### Crystals of three elements: Young's modulus, elastic constant C33 and minimum direct gap

The Young's modulus, elastic constant C33 and minimum direct gap shown here for 12 crystals of three elements are calculated values. CP2K was used, with LDA as the method.

```
crystal	structure	Young's modulus (GPa)	C33 (GPa)	minimum direct gap (eV)
Ge2SnTe3	P3m1	74.2	51.4	0.50
Sn2Se3S	P3m1	55.1	31.7	0.76
Zn2TeSe	P-4m2	73.8	85.7	0.91
TiSiS4	P-4m2	45.9	41.6	1.06
AlIn2P3	P3m1	97.5	145.2	1.13
SiSnS4	P-4m2	49.5	34.5	1.31
ScAlAs2	P3m1	39.6	95.4	1.59
Sc2AlN3	P-3m1	399.6	506.5	1.69
MgSiN2	P3m1	225.4	340.3	1.81
Al4As3P	R3m	111.8	154.6	2.08
YCuO2	P6_3/mmc	98.2	307.8	2.77
MgTiO3	R-3	241.8	280.5	3.67
```

- When the crystals are compared by elastic constant C33, those with the higher values are mostly found to have a higher Young's modulus too.
- This does not hold for every pair. ScAlAs2 has a higher elastic constant C33 than Sn2Se3S (95.4 GPa against 31.7 GPa), but a lower Young's modulus (39.6 GPa against 55.1 GPa).
- Of all crystals in the table, Sn2Se3S has the lowest elastic constant C33 (31.7 GPa) and Sc2AlN3 the highest (506.5 GPa).